The table below lists the mean nearest-neighbour distance and density of 17 crystals of space group C2 that contain carbon, all calculated with MACE-MPA-0 in MACE.

```
crystal       mean nearest-neighbour distance (Å)  density (g/cm³)
ZrHf2CN2                                    2.261            11.22
Zr2Hf4C5N                                   2.312            10.68
CoPd5C2                                     2.000             9.87
NiPd5C2                                     2.013             9.83
TaNb7C4N4                                   2.242             8.59
Sn3Pb2C5                                    2.206             8.07
HfTi5C2N2                                   2.115             6.46
Ti2Cr6CN3                                   1.936             6.25
Ti7CrCN3                                    2.038             4.85
Ge2CO6                                      1.561             3.98
SnC3O8                                      1.421             3.95
GeC3O8                                      1.409             3.48
Si4GeSn2CO16                                1.618             3.19
NaYC2O6                                     1.509             3.08
Si2GeCO8                                    1.548             2.97
SiC3O8                                      1.392             2.91
Si11C                                       2.192             2.40
```

A tendency can be seen for the mean nearest-neighbour distance to be larger in crystals whose density is higher. An exception to the tendency is found in Ge2CO6 and Si11C, where the density is higher for Ge2CO6 (3.98 g/cm³ versus 2.40 g/cm³) while the mean nearest-neighbour distance of Ge2CO6 is smaller (1.561 Å versus 2.192 Å). Of all the entries, Zr2Hf4C5N reaches the largest mean nearest-neighbour distance and SiC3O8 the smallest mean nearest-neighbour distance, at 2.312 Å and 1.392 Å respectively.